The table below lists the minimum optical phonon frequency and band gap of 9 crystals that contain bismuth. I calculated all values with PBE+D3(BJ) in GPAW.

| crystal | min. optical phonon at Γ (cm⁻¹) | band gap (eV) |
|---|---|---|
| LiBiCl4 (C2/m) | 64 | 2.81 |
| LiBiBr4 (C2/m) | 49 | 2.39 |
| BaLiBi (P-62m) | 47 | 0.50 |
| LiBiSCl2 (Cmcm) | 40 | 2.40 |
| LiBiI4 (C2/m) | 39 | 1.96 |
| Mg2BiBr (R3m) | 33 | 0.00 |
| NbBiI8 (C2/m) | 28 | 0.24 |
| CuBi2 (I4/mmm) | 25 | 0.00 |
| Be2BiBr (P3m1) | -63 | 0.00 |

Of all the crystals here, LiBiCl4 has the highest minimum optical phonon frequency (64 cm⁻¹), while Be2BiBr has the lowest (-63 cm⁻¹). A higher minimum optical phonon frequency usually goes with a larger band gap here. Compare LiBiBr4 with LiBiSCl2. Although LiBiBr4 has the higher minimum optical phonon frequency, 49 cm⁻¹ against 40 cm⁻¹, its band gap of 2.39 eV is smaller than that of LiBiSCl2, 2.40 eV. The series LiBiCl4 64 cm⁻¹, LiBiBr4 49 cm⁻¹, LiBiI4 39 cm⁻¹ differs in a single element, taken from successive rows of one group, and the minimum optical phonon frequency shrinks from each member to the next. The 5 crystals that contain lithium have a mean minimum optical phonon frequency of 48 cm⁻¹, the others one of 6 cm⁻¹. I follow the usual convention here and write imaginary phonon frequencies as negative numbers. Any negative value in the table therefore marks a structure that is not stable in this form.